Density, elastic constant C11, band gap and volume per atom for a set of crystals with the wurtzite structure

The values of density, elastic constant C11, band gap and volume per atom below were calculated, not measured. They cover 8 crystals with the wurtzite structure and were obtained with AM05 in VASP 6.6.1.

\begin{tabular}{lrrrr}
\hline
crystal & density (g/cm³) & C11 (GPa) & band gap (eV) & volume per atom (Å³) \\
\hline
AlN & 3.3 & 380.64 & 4.184 & 10.451 \\
ZnS & 4.2 & 123.58 & 2.245 & 19.406 \\
GaN & 6.1 & 345.14 & 2.010 & 11.344 \\
CdS & 4.8 & 85.06 & 1.188 & 25.056 \\
MgS & 2.1 & 84.38 & 3.431 & 22.723 \\
GaP & 4.2 & 160.74 & 1.342 & 20.115 \\
PbS & 6.2 & 56.22 & 1.365 & 31.791 \\
AlSb & 4.2 & 94.27 & 0.977 & 29.476 \\
\hline
\end{tabular}

For the elastic constant C11, PbS marks the low end of the table and AlN the high end. On the whole, the volume per atom drops as the elastic constant C11 rises.

One exception involves AlSb and MgS. Of the two, AlSb has the higher elastic constant C11, 94.27 GPa to 84.38 GPa. Its volume per atom, at 29.476 Å³, is larger than the 22.723 Å³ of MgS. The mean elastic constant C11 is 87.31 GPa among the 4 crystals that contain sulfur. It is 245.20 GPa among the others.